## Results for crystals of space group P-3m1 that contain bismuth, density and lattice parameter a

Calculated density and lattice parameter a are given for 11 crystals of space group P-3m1 that contain bismuth. The calculations were done with PBE+D3(BJ) in VASP 6.6.1. The mean atomic mass is fixed by the formula. It is not obtained from the calculations.

| crystal | density (g/cm³) | mean atomic mass (u) | a (Å) |
|---|---|---|---|
| BiTe | 8.30 | 168.29 | 4.4248 |
| Bi2SeS2 | 5.62 | 112.21 | 4.4072 |
| Bi3Te2Se | 8.29 | 160.19 | 4.3564 |
| GaBiI | 7.35 | 135.20 | 4.3204 |
| Bi3Te2S | 8.10 | 152.37 | 4.3194 |
| BiSe | 8.21 | 143.98 | 4.2213 |
| Bi2Se | 9.08 | 165.64 | 4.1850 |
| Bi4SeS | 8.94 | 157.83 | 4.1356 |
| Cu3Bi2 | 10.25 | 121.72 | 4.1079 |
| Bi3Te2O | 8.97 | 149.69 | 4.0784 |
| Bi2S | 8.76 | 150.01 | 4.0735 |

When the crystals are compared, a higher density is usually matched by a smaller lattice parameter a. One exception is BiTe compared with GaBiI: BiTe has the higher density of the two (8.30 g/cm³ against 7.35 g/cm³), yet its lattice parameter a is larger (4.4248 Å against 4.3204 Å). Of all entries, the density of Cu3Bi2 is highest (10.25 g/cm³). That of Bi2SeS2 is lowest (5.62 g/cm³). Consider Bi3Te2O 8.97 g/cm³, Bi3Te2S 8.10 g/cm³, Bi3Te2Se 8.29 g/cm³. One element is replaced by the next one down its group. The density does not change in one direction.